Listed below are the mean nearest-neighbour distance and surface energy of 20 films that contain copper. The numbers come from calculations with PBEsol as the method and VASP as the code.

| crystal | crystal structure | film | mean nearest-neighbour distance (Å) | surface energy (J/m²) |
|---|---|---|---|---|
| CoCu(11-20) | WC type | 8.6 Å | 2.3672 | 2.29 |
| Hf2Cu(100) | I4/mmm | 4.7 Å | 2.7359 | 2.23 |
| FeCu(110) | P4/mmm | 3.5 Å | 2.3897 | 2.15 |
| CoNiCu2(110) | Pmmm | 6.1 Å | 2.4013 | 1.92 |
| CoCuSi2(010) | Pmc2_1 | 5.6 Å | 2.3043 | 1.86 |
| Al3Ni2Cu(010) | Cmmm | 18.4 Å | 2.4705 | 1.73 |
| AlCuRu(110) | half-Heusler | 7.9 Å | 2.4254 | 1.69 |
| Al2Cu3(100) | C2/m | 7.1 Å | 2.5061 | 1.69 |
| Cu3Au(11-20) | R-3m | 6.7 Å | 2.4673 | 1.42 |
| CuAuSn(100) | I4/mmm | 8.1 Å | 2.6258 | 0.95 |
| NiCuSb2(11-20) | P-3m1 | 4.0 Å | 2.4654 | 0.89 |
| NbCuO3(11-20) | R-3c | 5.1 Å | 1.8620 | 0.76 |
| Cu3AuSn4(10-10) | P-3m1 | 3.6 Å | 2.5688 | 0.74 |
| In2CuPS2(100) | I-4m2 | 6.0 Å | 2.3731 | 0.65 |
| CuTe(110) | rock salt | 9.5 Å | 2.6185 | 0.63 |
| ScCuS2(11-20) | P3m1 | 3.7 Å | 2.2710 | 0.58 |
| CuO(10-10) | wurtzite | 8.0 Å | 1.8698 | 0.57 |
| CuAgSn(001) | I4/mmm | 6.3 Å | 2.6846 | 0.56 |
| CuBi(10-10) | NiAs type | 7.5 Å | 2.6085 | 0.54 |
| CsCoCuS2(100) | I-4m2 | 7.7 Å | 2.4504 | 0.37 |

In the surface energy column, the top value is found for CoCu(11-20) and the bottom value for CsCoCuS2(100), 2.29 J/m² and 0.37 J/m² respectively. Between the mean nearest-neighbour distance and the surface energy, no consistent trend can be seen here. The 3 crystals that contain sulfur have a mean surface energy of 0.53 J/m², the others one of 1.33 J/m².